Below you find the linear thermal expansion coefficient at 300 K and band gap for 9 crystals of two elements. The numbers are calculated values. We used PBE in Quantum ESPRESSO.

<table>
<tr><th>crystal</th><th>structure</th><th>linear thermal expansion at 300 K (×10⁻⁶/K)</th><th>band gap (eV)</th></tr>
<tr><td>NbC</td><td>rock salt</td><td>6.3</td><td>0.00</td></tr>
<tr><td>TaNb</td><td>CsCl type</td><td>7.3</td><td>0.00</td></tr>
<tr><td>Ta3Au</td><td>Fm-3m</td><td>7.9</td><td>0.00</td></tr>
<tr><td>MgO</td><td>rock salt</td><td>11.5</td><td>4.47</td></tr>
<tr><td>ScS</td><td>rock salt</td><td>13.9</td><td>0.00</td></tr>
<tr><td>MgSe</td><td>rock salt</td><td>18.5</td><td>1.76</td></tr>
<tr><td>Li2Se</td><td>antifluorite</td><td>24.9</td><td>2.98</td></tr>
<tr><td>KCl</td><td>rock salt</td><td>39.5</td><td>5.08</td></tr>
<tr><td>NaCl</td><td>rock salt</td><td>41.7</td><td>4.98</td></tr>
</table>

Crystals with a larger band gap tend to have a larger linear thermal expansion coefficient at 300 K as well. The tendency does not always hold. For MgO the band gap is 4.47 eV, for MgSe it is 1.76 eV. The linear thermal expansion coefficient at 300 K of MgO is 11.5 ×10⁻⁶/K, which is smaller than the 18.5 ×10⁻⁶/K of MgSe.